Worked example with crystals of three elements and their volume per atom and formation energy

For this exercise we took 6 crystals of three elements and calculated their volume per atom and formation energy with r2SCAN, using VASP 6.6.1. The results are in the table. We did not calculate the mean atomic mass. It came straight from the formula of each crystal.

```
crystal    structure  volume per atom (Å³)  formation energy (eV/atom)  mean atomic mass (u)
Si10GePb          Cm                  21.6                        0.13                  46.7
Li2Al3Ag3       Pmmm                  15.7                       -0.17                  52.3
SrCd3O4        Pm-3m                  14.1                       -1.66                  61.1
MgCdO2            Pm                  14.0                       -2.00                  42.2
NaIO4         I4_1/a                  13.8                       -0.80                  35.6
NbCuO3           R-3                  11.4                       -2.12                  40.9
```

Of all the crystals, Si10GePb had the largest volume per atom (21.6 Å³), while NbCuO3 had the smallest (11.4 Å³). Next we compared the formation energy with the volume per atom. Crystals with a higher formation energy mostly had a larger volume per atom as well, though not in every case. The trend breaks for NaIO4 and SrCd3O4. Although the formation energy of NaIO4 is higher (-0.80 eV/atom, compared with -1.66 eV/atom for SrCd3O4), the volume per atom of NaIO4 is smaller (13.8 Å³, compared with 14.1 Å³).